Table of gap between filled and empty levels, distance to the site's neighbours, maximum atomic spin moment and change in volume per atom for point defects in crystals that contain caesium

This table holds gap between filled and empty levels, distance to the site's neighbours, maximum atomic spin moment and change in volume per atom for 8 point defects in crystals that contain caesium. The values come from PBEsol calculations in VASP.

| crystal | crystal structure | defect | gap between filled and empty levels (eV) | mean distance to neighbours (Å) | max. spin moment of an atom (μB) | change in volume (%) |
|---|---|---|---|---|---|---|
| Cs2LiInCl6 | Fm-3m | 8.33% O | 0.262 | 2.0351 | 0.683 | -1.83 |
| CsRbLiInCl6 | F-43m | Ti-doped, cell of 40 atoms | 0.000 | 2.4162 | 0.847 | -1.34 |
| Cs2SnBr6 | Fm-3m | 4.17% Se | 0.000 | 2.5718 | 0.449 | -0.43 |
| Cs2YAgCl6 | Fm-3m | S-doped, cell of 30 atoms | 0.000 | 2.5230 | 0.377 | -0.33 |
| Cs2MnS2 | Ibam | 12.5% P | 0.074 | 2.3325 | 4.141 | 0.19 |
| CsNiCl3 | P6_3/mmc | 16.7% Cu | 0.055 | 2.4236 | 1.426 | 0.51 |
| Cs2Ni3P2I2 | Fmm2 | 8.33% Cu | 0.079 | 2.2763 | 0.120 | 0.65 |
| Cs2MnCl4 | I4/mmm | Sb-doped, cell of 28 atoms | 0.000 | 2.7350 | 4.357 | 5.24 |

As a rule, a larger gap between filled and empty levels goes with a smaller distance to the site's neighbours in this table. One exception: CsNiCl3 with 16.7% Cu has a larger gap between filled and empty levels than Ti-doped CsRbLiInCl6 (0.055 eV against 0.000 eV), while its distance to the site's neighbours is larger (2.4236 Å against 2.4162 Å).